Below are 10 crystals of space group R3m. For each one the bulk modulus and volume per atom were calculated with MACE-MPA-0, using MACE 0.3.16.

```
crystal,bulk modulus (GPa),volume per atom (Å³)
TaNb3C3,281.0,12.53
WGeC2,185.8,12.44
Co2Ni2PtSi10,172.0,13.78
RbLiTa2O6,135.0,13.18
Ti2NiPtSn2,130.1,18.88
HfCoSi2Ge2,119.4,16.25
MgZn2Cd2O5,104.2,14.10
Li4Au2SiSn,65.5,15.83
TlAuP2,55.0,24.63
RbLuAsI,16.0,34.55
```

Sort the crystals by bulk modulus. The volume per atom then mostly falls. So a higher bulk modulus tends to mean a smaller volume per atom. Ti2NiPtSn2 has a higher bulk modulus than MgZn2Cd2O5 (130.1 GPa against 104.2 GPa). Yet its volume per atom is larger: 18.88 Å³ against 14.10 Å³. Of all the crystals, TaNb3C3 has the highest bulk modulus. It is 281.0 GPa. At the other end stands RbLuAsI, with 16.0 GPa.